For 16 crystals that contain caesium the table gives minimum direct gaps. The numbers were calculated with PBE, run in CP2K 2026.2. No calculation is needed for the mean atomic mass, since the formula fixes it.

| crystal | structure | minimum direct gap (eV) | mean atomic mass (u) |
|---|---|---|---|
| CsLi6BiO6 | R-3m | 1.32 | 34 |
| CsLiZnF4 | P4/mmm | 4.91 | 40 |
| CsLiCdF4 | P4/mmm | 3.84 | 47 |
| Cs2AlCuCl6 | Fm-3m | 0.41 | 57 |
| CsLiTa2O6 | Pmm2 | 3.55 | 60 |
| Cs4TaBiF12 | P-3m1 | 2.80 | 64 |
| CsHf2AlS5O | Amm2 | 1.43 | 69 |
| Cs2PdI2F4 | C2/m | 0.64 | 78 |
| Cs2InBiBrCl5 | I4mm | 1.39 | 85 |
| Cs2TlAsBr6 | Fm-3m | 1.23 | 102 |
| Cs2AgBiBr6 | Fm-3m | 2.22 | 106 |
| Cs2KAsI6 | Fm-3m | 2.09 | 114 |
| CsSrI3 | P1 | 3.87 | 120 |
| Cs2TeI6 | Fm-3m | 1.53 | 128 |
| CsRbAu2Se2 | Amm2 | 1.82 | 128 |
| Cs5AuSb2 | R-3m | 1.19 | 138 |

Knowing the minimum direct gap here tells you little about the mean atomic mass. The minimum direct gap barely separates CsLiCdF4 (3.84 eV) from CsSrI3 (3.87 eV). The mean atomic mass does: 47 u against 120 u. Looking at minimum direct gap, the range runs from 0.41 eV for Cs2AlCuCl6 up to 4.91 eV for CsLiZnF4.